## Log entry: maximum zone-centre phonon frequency without LO shift, transverse speed of sound and minimum optical phonon frequency of crystals of three elements

Calculated values, PBEsol+U in VASP: maximum zone-centre phonon frequency without LO shift, transverse speed of sound and minimum optical phonon frequency for 6 crystals of three elements, one row per crystal.

```
crystal  structure  max. phonon at Γ, no LO shift (cm⁻¹)  transverse speed of sound (km/s)  min. optical phonon at Γ (cm⁻¹)
TiSiO4       I-4m2                                804.89                             4.923                           244.44
FePI        Pmn2_1                                373.76                             3.284                           118.02
FeAsI       Pmn2_1                                292.68                             2.943                           113.07
FeSbI       Pmn2_1                                266.35                             2.668                           103.49
Zn2TeSe       P3m1                                213.25                             2.117                            42.93
CuAgSe        Cmcm                                228.88                             1.412                            17.27
```

Here the transverse speed of sound follows the minimum optical phonon frequency without exception: both give the same order of crystals. Of all rows, TiSiO4 shows the highest transverse speed of sound, at 4.923 km/s. The lowest transverse speed of sound belongs to CuAgSe, at 1.412 km/s. The series FePI 3.284 km/s, FeAsI 2.943 km/s, FeSbI 2.668 km/s shows the transverse speed of sound going down with each step down the group.